## Band gap, electron affinity and ionisation energy of films with (11-20) faces, calculated values

Below are 19 films with (11-20) faces with their band gap, electron affinity and ionisation energy. The values were calculated with RPBE, using SIESTA. Before these calculations, the structures were relaxed with PBE, a different method.

| crystal | crystal structure | film | band gap (eV) | electron affinity (eV) | ionisation energy (eV) |
|---|---|---|---|---|---|
| Ba3SbN(11-20) | P6_3/mmc | 11.4 Å | 0.693 | 0.5 | 1.236 |
| TiSiC2(11-20) | P6_3mc | 6.4 Å | 0.708 | 3.0 | 3.739 |
| In5As2P2N(11-20) | R3m | 8.3 Å | 0.858 | 4.1 | 4.940 |
| ZnSiN2(11-20) | P3m1 | 7.7 Å | 1.129 | 3.8 | 4.910 |
| GaAs(11-20) | wurtzite | 12.2 Å | 1.208 | 3.6 | 4.835 |
| La2ZnP2Te(11-20) | P-6m2 | 4.6 Å | 1.287 | 3.3 | 4.584 |
| AlB2P3(11-20) | P3m1 | 3.4 Å | 1.534 | 3.9 | 5.402 |
| Si3Ge2Sn(11-20) | P3m1 | 6.1 Å, H-capped | 1.605 | 3.1 | 4.698 |
| Cd2HgSeS2(11-20) | P3m1 | 6.4 Å | 1.649 | 3.8 | 5.467 |
| Mg2Zn2HgTe5(11-20) | R3m | 6.8 Å | 1.877 | 3.4 | 5.264 |
| AlAs(11-20) | wurtzite | 4.0 Å | 2.075 | 3.4 | 5.486 |
| GaAlP2(11-20) | R3m | 3.9 Å | 2.172 | 3.5 | 5.674 |
| SiGe(11-20) | P3m1 | 4.0 Å, H-capped | 2.287 | 2.7 | 4.977 |
| LaGaO3(11-20) | R-3c | 8.4 Å | 2.675 | 3.1 | 5.806 |
| Zn5Se2S3(11-20) | R3m | 7.9 Å | 2.731 | 3.3 | 6.019 |
| Mg2Cd2TeSe3(11-20) | P3m1 | 4.4 Å | 2.828 | 3.1 | 5.938 |
| ZnS(11-20) | P6_3mc | 3.8 Å | 3.609 | 2.6 | 6.236 |
| BN(11-20) | wurtzite | 12.8 Å | 4.117 | 2.6 | 6.673 |
| YAlO3(11-20) | R-3c | 5.3 Å | 4.119 | 1.9 | 5.983 |

On the whole, the ionisation energy is higher where the band gap is larger. Compare La2ZnP2Te(11-20) with In5As2P2N(11-20): band gap 1.287 eV against 0.858 eV, ionisation energy 4.584 eV against 4.940 eV. The band gap of La2ZnP2Te(11-20) is larger, and still its ionisation energy is lower. YAlO3(11-20) has the largest band gap in the table (4.119 eV). The smallest band gap belongs to Ba3SbN(11-20) (0.693 eV).